For 9 nickel-doped crystals, the distance to the site's neighbours and change in volume per atom were calculated with PET-OMat-S in UPET 0.3.1. The values are collected in the following table.

<table>
<tr><th>crystal</th><th>crystal structure</th><th>defect</th><th>mean distance to neighbours (Å)</th><th>change in volume (%)</th></tr>
<tr><td>GaCuSe2</td><td>I-42d</td><td>Ni-doped, cell of 32 atoms</td><td>2.359</td><td>-0.43</td></tr>
<tr><td>Li6BrClO2</td><td>P4/mmm</td><td>Ni-doped, cell of 30 atoms</td><td>1.995</td><td>1.23</td></tr>
<tr><td>Sb</td><td>R-3m</td><td>Ni-doped, cell of 32 atoms</td><td>2.768</td><td>-4.16</td></tr>
<tr><td>Ga5Pd</td><td>I4/mcm</td><td>Ni-doped, cell of 24 atoms</td><td>2.613</td><td>-1.88</td></tr>
<tr><td>NaCuSe</td><td>Cmme</td><td>Ni-doped, +0.8% biaxial strain in the (110) plane, cell of 24 atoms</td><td>2.832</td><td>-0.36</td></tr>
<tr><td>Co</td><td>hcp</td><td>Ni-doped, cell of 36 atoms</td><td>2.484</td><td>0.00</td></tr>
<tr><td>GeO2</td><td>P4_12_12</td><td>Ni-doped, cell of 24 atoms</td><td>1.814</td><td>0.52</td></tr>
<tr><td>Al5Mo</td><td>R-3c</td><td>Ni-doped, cell of 48 atoms</td><td>2.744</td><td>-0.55</td></tr>
<tr><td>Pd</td><td>fcc</td><td>Ni-doped, cell of 27 atoms</td><td>2.749</td><td>-0.98</td></tr>
</table>

In general, a larger change in volume per atom goes with a smaller distance to the site's neighbours, although the trend is not strict. The comparison of Ni-doped NaCuSe with Ni-doped Ga5Pd departs from the trend: the change in volume per atom is -0.36 % for Ni-doped NaCuSe and -1.88 % for Ni-doped Ga5Pd, but the distance to the site's neighbours is 2.832 Å and 2.613 Å, so Ni-doped NaCuSe has the larger value. With 2.832 Å, the distance to the site's neighbours of Ni-doped NaCuSe is the largest in the table. That of Ni-doped GeO2, 1.814 Å, is the smallest.